The table lists the maximum atomic spin moment, maximum shift of a host atom and density of states near the Fermi level of 7 point defects in crystals that contain iron. All values were calculated with LDA in VASP.

```json
[
  {"crystal": "FeNi3Pt4", "crystal structure": "P-4m2", "defect": "Fe-on-Ni antisite (next to 4 Ni and 8 Pt), cell of 32 atoms", "max. spin moment of an atom (μB)": 2.8, "max. shift of a host atom (Å)": 0.009, "DOS within 0.4 eV of the Fermi level (states/eV per atom)": 1.3},
  {"crystal": "Fe2Ni", "crystal structure": "I4/mmm", "defect": "Ni vacancy, −0.5% biaxial strain in the (001) plane, cell of 26 atoms", "max. spin moment of an atom (μB)": 2.1, "max. shift of a host atom (Å)": 0.032, "DOS within 0.4 eV of the Fermi level (states/eV per atom)": 1.3},
  {"crystal": "Fe3Co2Ni", "crystal structure": "P4/mmm", "defect": "Co-on-Ni antisite, cell of 24 atoms", "max. spin moment of an atom (μB)": 2.6, "max. shift of a host atom (Å)": 0.023, "DOS within 0.4 eV of the Fermi level (states/eV per atom)": 1.2},
  {"crystal": "Fe3Si", "crystal structure": "Fm-3m", "defect": "Fe-on-Si antisite, cell of 32 atoms", "max. spin moment of an atom (μB)": 2.2, "max. shift of a host atom (Å)": 0.012, "DOS within 0.4 eV of the Fermi level (states/eV per atom)": 1.0},
  {"crystal": "KFe2As2", "crystal structure": "I4/mmm", "defect": "As-on-Fe antisite, cell of 25 atoms", "max. spin moment of an atom (μB)": 1.0, "max. shift of a host atom (Å)": 0.330, "DOS within 0.4 eV of the Fermi level (states/eV per atom)": 0.7},
  {"crystal": "InFeO3", "crystal structure": "P6_3/mmc", "defect": "Fe-on-In antisite, cell of 30 atoms", "max. spin moment of an atom (μB)": 2.3, "max. shift of a host atom (Å)": 0.222, "DOS within 0.4 eV of the Fermi level (states/eV per atom)": 0.6},
  {"crystal": "Li6FeNiN4", "crystal structure": "I222", "defect": "Li vacancy (next to 4 N), cell of 23 atoms", "max. spin moment of an atom (μB)": 1.1, "max. shift of a host atom (Å)": 0.345, "DOS within 0.4 eV of the Fermi level (states/eV per atom)": 0.3}
]
```

In most cases, where the maximum shift of a host atom is larger, the maximum atomic spin moment is smaller. Not all pairs follow the trend. The Co-on-Ni antisite in Fe3Co2Ni has a larger maximum shift of a host atom than the Fe-on-Si antisite in Fe3Si (0.023 Å vs. 0.012 Å). Its maximum atomic spin moment is larger, though: 2.6 μB vs. 2.2 μB. The maximum shift of a host atom is largest for the Li vacancy in Li6FeNiN4 and smallest for the Fe-on-Ni antisite in FeNi3Pt4. The two values are 0.345 Å and 0.009 Å.